### Crystals of space group Immm: lattice parameter a, minimum direct gap and lattice parameter b

Calculated here with LDA in CP2K: lattice parameter a, minimum direct gap and lattice parameter b of 11 crystals of space group Immm, one row per crystal. The mean atomic mass is not a calculated result but follows directly from the formula.

```
crystal   a (Å)  mean atomic mass (u)  minimum direct gap (eV)   b (Å)
Al2GaN3    2.88                 27.62                     2.73  4.0770
AlGa2N3    2.93                 34.74                     1.25  4.1435
Mg3Zn2O5   2.99                 28.37                     2.92  4.2093
Al2InN3    2.97                 35.13                     2.42  4.3052
Sc2AlN3    3.03                 26.49                     1.42  4.3784
Mg3Cd2O5   3.07                 37.77                     1.76  4.4211
Sc4InN5    3.17                 36.47                     0.67  4.4718
AlIn2N3    3.12                 49.77                     0.95  4.4922
Sc2InN3    3.20                 41.13                     1.53  4.5003
Y2AlN3     3.21                 41.14                     0.95  4.7422
ZnCd2F6    3.72                 44.91                     3.07  5.2316
```

Looking down the minimum direct gap column, the values run from 0.67 eV for Sc4InN5 to 3.07 eV for ZnCd2F6. Plotted against each other, mean atomic mass and minimum direct gap scatter without a clear trend in this set.

The 8 crystals that contain nitrogen have a mean minimum direct gap of 1.49 eV, against 2.58 eV for the rest. Although AlGa2N3 and Al2InN3 hardly differ in mean atomic mass (34.74 u versus 35.13 u), their minimum direct gap values, 1.25 eV and 2.42 eV, are clearly different.